## Band gaps calculated for crystals of space group R3 that contain oxygen

The table summarizes the band gaps computed for 11 crystals of space group R3 that contain oxygen, using the PBE method as implemented in VASP. The mean atomic mass column is determined by the formula of each crystal, not by the calculations.

```
crystal,mean atomic mass (u),band gap (eV)
Li7BiO6,25.3,1.956
CsLiNb2O6,42.2,3.962
MnFeBi2O6,62.5,0.000
SrAl2SnO6,35.6,2.129
Mg5ZnO6,23.6,2.802
Cr3FeO6,30.8,0.270
ScAlO3,24.0,4.358
MnCdSn2O6,50.1,0.000
FeNi2TeO6,39.7,0.000
MgCdW2O6,60.0,0.000
SrFeSnAsO6,43.3,0.776
```

The mean band gap is 0.262 eV for the 4 members that contain iron and 2.172 eV for the remainder of the set. A larger band gap is generally accompanied by a lower mean atomic mass, although the trend is not strict. One counterexample is found in CsLiNb2O6, whose band gap is larger than that of Li7BiO6 (3.962 eV against 1.956 eV) while its mean atomic mass is higher (42.2 u against 25.3 u).